Below are elastic constant C11, longitudinal speed of sound and estimated Vickers hardness for 9 crystals that contain antimony. All numbers come from our own PET-OMAD-S calculations in UPET.

| crystal | structure | C11 (GPa) | longitudinal speed of sound (km/s) | estimated Vickers hardness (GPa) |
|---|---|---|---|---|
| GaIn2Sb3 | I-4m2 | 77.6 | 3.6 | 3.3 |
| Al6GaBSb8 | P-42m | 82.8 | 4.5 | 4.4 |
| Al3InSb4 | P-4m2 | 91.0 | 4.2 | 4.0 |
| Al4Sb3As | R3m | 97.4 | 4.7 | 4.4 |
| Al3Sb2As | P3m1 | 97.9 | 4.8 | 4.4 |
| AlGa7Sb2As6 | R3 | 100.7 | 4.2 | 4.9 |
| InBSbP | P3m1 | 131.8 | 4.9 | 6.4 |
| GaB2SbP2 | P3m1 | 192.9 | 6.5 | 10.0 |
| B3Sb2As | P3m1 | 222.0 | 6.1 | 12.0 |

We see a general tendency for a higher elastic constant C11 to go with a higher estimated Vickers hardness. Not every pair follows the pattern. For Al3InSb4 and Al6GaBSb8, the elastic constants C11 are 91.0 GPa and 82.8 GPa, so Al3InSb4 has the higher elastic constant C11, yet the estimated Vickers hardnesses are 4.0 GPa and 4.4 GPa, and the estimated Vickers hardness of Al3InSb4 is the lower one. The elastic constant C11 is highest for B3Sb2As (222.0 GPa) and lowest for GaIn2Sb3 (77.6 GPa).